For 8 crystals of four elements, band gaps as calculated with DD-r2SCANH+SOC using the unnamed code. Prior structure relaxation: r2SCAN. Unlike the other columns, mean atomic mass follows directly from the formula.

| crystal | band gap (eV) | mean atomic mass (u) |
|---|---|---|
| Mg3ZnSi2O8 (R-3m) | 7.8 | 23.0 |
| Mg3ZnGe2O8 (R-3m) | 6.1 | 29.4 |
| Ca2LaTaO6 (C2/m) | 5.9 | 49.6 |
| Sr2LaNbO6 (Fm-3m) | 5.5 | 50.3 |
| Sr2ScNbO6 (Fm-3m) | 5.1 | 40.9 |
| TaNbBi2O8 (P2) | 3.5 | 68.3 |
| ZnGa2GeN4 (I-42m) | 3.4 | 41.7 |
| Zn2AlAgSe4 (I-42m) | 2.6 | 72.7 |

On the whole, the higher the mean atomic mass, the smaller the band gap. Ca2LaTaO6 and Sr2ScNbO6 go against this. Ca2LaTaO6 has the higher mean atomic mass (49.6 u against 40.9 u) but a larger band gap (5.9 eV against 5.1 eV). A further exception: although the mean atomic mass of Sr2LaNbO6 (50.3 u) is higher than that of ZnGa2GeN4 (41.7 u), the band gap of Sr2LaNbO6 (5.5 eV) is larger than that of ZnGa2GeN4 (3.4 eV). Band gap is largest for Mg3ZnSi2O8 (7.8 eV) and smallest for Zn2AlAgSe4 (2.6 eV).